## Band gaps of crystals of two elements

Using ABINIT and LDA, the band gaps were calculated for 7 crystals of two elements. The results are tabulated below. Before these calculations, all structures were relaxed with rev-vdW-DF2. The mean atomic mass requires no calculation beyond the chemical formula of each crystal.

```
crystal  structure  mean atomic mass (u)  band gap (eV)
SiC          P-6m2                  20.0          1.560
SiC       wurtzite                  20.0          2.185
BP           P-6m2                  20.9          0.572
GeC       P6_3/mmc                  42.3          0.400
GeC          P-6m2                  42.3          1.325
GeP          P-3m1                  51.8          0.000
GeS         P6_3mc                  52.3          0.000
```

Of the crystals in the table, 4 contain carbon. Their mean band gap is 1.367 eV, while that of the rest is 0.191 eV. In general, the mean atomic mass falls as the band gap rises, though not in every case. A case that does not fit is the comparison of GeC (P-6m2) (band gap 1.325 eV, mean atomic mass 42.3 u) with BP (band gap 0.572 eV, mean atomic mass 20.9 u), where the larger band gap is accompanied by a higher mean atomic mass.